Results on distance to the site's neighbours and change in volume per atom for point defects in crystals that contain silicon

The following table gives calculated values for 21 point defects in crystals that contain silicon. The distance to the site's neighbours and change in volume per atom were computed with PBE, and all runs were performed with the unnamed plane-wave code.

```
crystal       crystal structure                                                             defect  mean distance to neighbours (Å)  change in volume (%)
TiVSi4                     Amm2                                          W-doped, cell of 36 atoms                             2.65                  0.72
Zr4Pd3PtSi4                  Pm                                         Sc-doped, cell of 24 atoms                             3.08                  0.03
ZrSi2N4                      Pm                                                            6.25% O                             1.65                 -1.75
SrSi2                    P4_132                                         As-doped, cell of 24 atoms                             2.54                  1.30
SnSiO4                     Cmmm                                                             25% Ga                             2.02                  3.53
Si13C3                       Pm                                                           3.85% Sb                             2.51                  4.13
Ti3TaSi3Ge                 Pmm2                                         Ga-doped, cell of 32 atoms                             2.80                 -0.17
Si6GeC5                      Cm                                                           16.7% Ga                             2.00                  1.57
HfPtSi                     Pnma                                         Ta-doped, cell of 24 atoms                             3.03                 -0.82
SiSn3C4                    Amm2                                                            16.7% B                             1.85                 -1.06
Si5Ge6Sn                   P31m                                          P-doped, cell of 36 atoms                             2.46                 -0.37
Si4GeSnC2                    Pm                                         As-doped, cell of 32 atoms                             2.19                  0.60
NiSi                       Pnma                                         Ge-doped, cell of 32 atoms                             2.49                  0.79
HfTiSi4                    C2/m                                                           12.5% Al                             2.71                  1.05
Co2Ni3PtSi6                  Pm                                                           8.33% Pd                             2.67                  0.97
SiGe                       P3m1                                          P-doped, cell of 24 atoms                             2.42                 -0.14
Ni2Pt2Si3Ge                P4mm  Sb-doped, −2% biaxial strain in the (001) plane, cell of 32 atoms                             2.75                  1.81
Ni4SiGe3                     Pm                                                           16.7% Al                             2.45                 -0.53
SiGe3                        Cm                                                            3.7% Ga                             2.45                  0.02
Ni3Pd2Pt3Si4                 Pm                                         As-doped, cell of 24 atoms                             2.50                  1.68
ZrTi3Si4                     Pm                                         Nb-doped, cell of 32 atoms                             2.66                  0.20
```

Among all entries, the distance to the site's neighbours is largest for Sc-doped Zr4Pd3PtSi4, with 3.08 Å, and smallest for ZrSi2N4 with 6.25% O, with 1.65 Å. The data do not show any evident connection between the distance to the site's neighbours and the change in volume per atom.